## Computed formation energy, maximum zone-centre phonon frequency without LO shift and minimum optical phonon frequency of crystals that contain titanium

This table gives the formation energy, maximum zone-centre phonon frequency without LO shift and minimum optical phonon frequency of 16 crystals that contain titanium. The values come from PBEsol calculations run in the unnamed plane-wave code.

```
crystal     structure  formation energy (eV/atom)  max. phonon at Γ, no LO shift (cm⁻¹)  min. optical phonon at Γ (cm⁻¹)
SrTiO3         P2_1/m                      -3.184                                   833                             60.9
SrZrTi2O6      P4/mmm                      -2.881                                   818                           -140.5
CaTi2PbO6       I-42m                      -2.790                                   797                           -104.0
TiGeO4         Pmn2_1                      -2.431                                   805                             98.5
TiMoN2         P4/mmm                      -1.095                                   525                           -226.9
Zr2HfTiSe8      I-42m                      -1.027                                   281                            -27.1
Ti2VC3          P-3m1                      -0.807                                   702                            196.8
Ti2PtRh        P4/mmm                      -0.785                                   308                            112.0
TiZnCu2S4       I-42m                      -0.774                                   411                             69.8
ZrHfTi2Si8       Amm2                      -0.685                                   454                            145.4
TiSi2            Fddd                      -0.672                                   441                            188.9
Ti3In3Ir2       P-62m                      -0.545                                   271                             77.2
TiVSiGe          Cmm2                      -0.410                                   388                             21.9
TiNbCo6         P-6m2                      -0.236                                   308                            140.7
TiTa2Mo3       P4/mmm                      -0.134                                   273                             63.2
TiTaCu2          Pmmm                       0.024                                   270                            107.7
```

The highest formation energy in the table belongs to TiTaCu2, at 0.024 eV/atom. The lowest belongs to SrTiO3, at -3.184 eV/atom. The formation energy and the maximum zone-centre phonon frequency without LO shift tend to move in opposite directions. Where the formation energy is higher, the maximum zone-centre phonon frequency without LO shift is mostly lower. TiSi2 and Zr2HfTiSe8 go against this tendency. TiSi2 has the higher formation energy of the two (-0.672 eV/atom against -1.027 eV/atom). Yet its maximum zone-centre phonon frequency without LO shift is higher (441 cm⁻¹ against 281 cm⁻¹). The mean formation energy is -2.821 eV/atom for the 4 crystals that contain oxygen. It is -0.596 eV/atom for the remaining crystals.

Some phonon frequencies in the table may be negative. These are imaginary frequencies. Their presence means that the structure is unstable in the form given.